Calculated mean nearest-neighbour distance and formation energy of crystals that contain copper

This table gives mean nearest-neighbour distance and formation energy for 13 crystals that contain copper. None of these values are measured. They come from r2SCAN calculations carried out in the unnamed code. The mean atomic mass in the table is not a result of the calculations. It follows directly from the formula.

| crystal | mean nearest-neighbour distance (Å) | mean atomic mass (u) | formation energy (eV/atom) |
|---|---|---|---|
| LaTa2CuO7 (I-4m2) | 2.0186 | 61.49 | −2.876 |
| Ba2Cu3O5 (Cmmm) | 2.0764 | 54.53 | −1.594 |
| Tl2CuPb2O6 (I4/mmm) | 2.0909 | 89.34 | −0.852 |
| Al2Ni3Cu (P-6m2) | 2.3716 | 48.93 | −0.389 |
| Cu3As2 (Pn-3m) | 2.4043 | 68.10 | 0.152 |
| AlNi2Cu (P3m1) | 2.4227 | 51.98 | −0.331 |
| ZnCu2GeTeSe3 (P1) | 2.4301 | 78.70 | −0.374 |
| Cd2Cu4Si2Te7Se (P1) | 2.5300 | 94.21 | −0.172 |
| FeCu3 (Cu3Au type) | 2.5577 | 61.62 | 0.219 |
| Cu3Pd (P6_3/mmc) | 2.5587 | 74.26 | −0.095 |
| AlCuRu2 (Heusler) | 2.5636 | 73.17 | −0.100 |
| CuSn2 (CdI2 type) | 2.6800 | 100.32 | 0.192 |
| In2Cu (CdI2 type) | 2.7061 | 97.73 | 0.086 |

The formation energy and the mean nearest-neighbour distance tend to go together in this table: a higher formation energy usually comes with a larger mean nearest-neighbour distance. The trend does not hold for Cu3As2 and Cd2Cu4Si2Te7Se. The formation energy is 0.152 eV/atom for Cu3As2 and −0.172 eV/atom for Cd2Cu4Si2Te7Se, while the mean nearest-neighbour distance is 2.4043 Å and 2.5300 Å respectively, so the mean nearest-neighbour distance of Cu3As2 is smaller. The mean nearest-neighbour distance ranges from 2.0186 Å for LaTa2CuO7 to 2.7061 Å for In2Cu.